We calculate the minimum direct gaps of 14 crystals of three elements. We use HSE06@PBE and run the calculations in GPAW 26.7.0. The table below shows the results. r2SCAN provides the relaxed structures. The calculations here start from them. The formula fixes the mean atomic mass. The calculations do not produce it.

```
crystal             minimum direct gap (eV)  mean atomic mass (u)
YOF (half-Heusler)                    7.679                    41
B3AsO6 (C2)                           6.521                    20
Si3SnO8 (P-4m2)                       5.578                    28
NaSbF4 (R-3m)                         5.001                    37
YTaO4 (I-4m2)                         4.912                    56
LiHS (Ama2)                           4.587                    13
SrHgO2 (R-3m)                         4.391                    80
K2PdH4 (I4/mmm)                       3.983                    27
Ca4P2O (I4/mmm)                       2.524                    34
Au5Cl4F (I4/mmm)                      2.306                   115
AlGa5P6 (C222)                        2.294                    47
K2GeBr6 (P4/mnc)                      1.905                    70
Pb3Te2Se (P-3m1)                      0.966                   159
MgHg2Te3 (I-4m2)                      0.839                   135
```

As a rule, a larger minimum direct gap comes with a lower mean atomic mass. The rule is a tendency, not a law. An exception is YOF against LiHS. Its minimum direct gap is larger (7.679 eV against 4.587 eV), yet its mean atomic mass is higher (41 u against 13 u).